The table lists the net spin moment per atom and formation energy of 9 crystals that contain zinc, calculated with PBEsol in GPAW 26.7.0.

| crystal | net moment per atom (μB) | formation energy (eV/atom) |
|---|---|---|
| LaMnZn2 (P4/mmm) | 0.80 | 0.013 |
| MnZn13 (C2/m) | 0.09 | -0.017 |
| Mn2Zn3Ni (P4/mmm) | 0.92 | -0.018 |
| MnZn4Ni3 (P4/mmm) | 0.35 | -0.172 |
| TiZnCu2Te4 (Aem2) | 0.02 | -0.205 |
| MnZnO3 (R-3) | 0.00 | -1.609 |
| Mg2ZnCoO4 (P4mm) | 0.36 | -1.841 |
| ZnCoF4 (Cmmm) | 0.50 | -1.937 |
| Ti2ZnNiO6 (R3) | 0.20 | -2.278 |

The net spin moment per atom does not follow the formation energy in any clear way here. At 0.92 μB, the net spin moment per atom of Mn2Zn3Ni is the largest in the set, and at 0.00 μB, that of MnZnO3 is the smallest.